The following 10 crystals that contain tellurium were calculated with SCAN in VASP 6.6.1, and the table reports their mean nearest-neighbour distance, density and minimum direct gap.

```
crystal	mean nearest-neighbour distance (Å)	density (g/cm³)	minimum direct gap (eV)
KLiTe (P4/nmm)	3.086	3.21	3.04
Mg2TeSe (R3m)	2.626	3.57	2.32
MgTe (wurtzite)	2.792	3.75	3.09
NaScTe2 (I4/mcm)	2.996	4.24	1.27
MgZnTe2 (P-4m2)	2.690	4.64	1.97
BaAl2Te4 (I422)	2.776	4.65	2.10
BaTe (rock salt)	3.526	5.02	2.34
NaZnCuTe2 (P-4m2)	2.728	5.34	0.74
MgHgTeSe (Pmm2)	2.661	5.86	0.67
Pb2TeS (R-3m)	3.060	7.93	0.79
```

The density is highest for Pb2TeS and lowest for KLiTe, with values of 7.93 g/cm³ and 3.21 g/cm³ respectively. In general, the density falls as the minimum direct gap rises, though not in every case. The trend does not hold for BaTe and NaScTe2. Although the minimum direct gap of BaTe is larger (2.34 eV compared with 1.27 eV), its density of 5.02 g/cm³ is higher than the 4.24 g/cm³ of NaScTe2.